Work function and density of states near the Fermi level of films with (110) faces: calculated values

This table contains 12 films with (110) faces. Their work function and density of states near the Fermi level were computed in CP2K 2026.2 with rev-vdW-DF2. Prior to these calculations, all structures were relaxed with PBE.

| crystal | crystal structure | film | work function (eV) | DOS within 0.2 eV of the Fermi level (states/eV per atom) |
|---|---|---|---|---|
| Zr2HfN3(110) | I4/mmm | 4.6 Å | 2.810 | 0.47 |
| Hf3CN2(110) | I4/mmm | 11.4 Å | 2.918 | 0.24 |
| ZrN(110) | rock salt | 9.7 Å | 3.064 | 0.38 |
| TiNb2CN2(110) | I4mm | 6.6 Å | 3.534 | 0.44 |
| Mg2ZnPd(110) | Heusler | 4.6 Å | 3.794 | 0.52 |
| HfTiSi4(110) | F222 | 4.3 Å | 3.896 | 0.51 |
| ZrTiSi2Ge2(110) | F222 | 11.0 Å | 4.088 | 0.50 |
| LiGa2Pd(110) | Heusler | 4.4 Å | 4.112 | 0.35 |
| MgAlAg2(110) | Heusler | 9.2 Å | 4.529 | 0.35 |
| Al2CuIr(110) | Cmme | 8.7 Å | 4.954 | 0.39 |
| MoB4(110) | Immm | 7.6 Å | 5.226 | 0.27 |
| PdPt(110) | I4_1/amd | 5.6 Å | 5.427 | 2.31 |

For PdPt(110) a work function of 5.427 eV was obtained, the largest in the set, and for Zr2HfN3(110) one of 2.810 eV, the smallest. The values show no evident connection between the density of states near the Fermi level and the work function. The 4 crystals that contain nitrogen have a mean work function of 3.082 eV. For the others, the mean is 4.503 eV.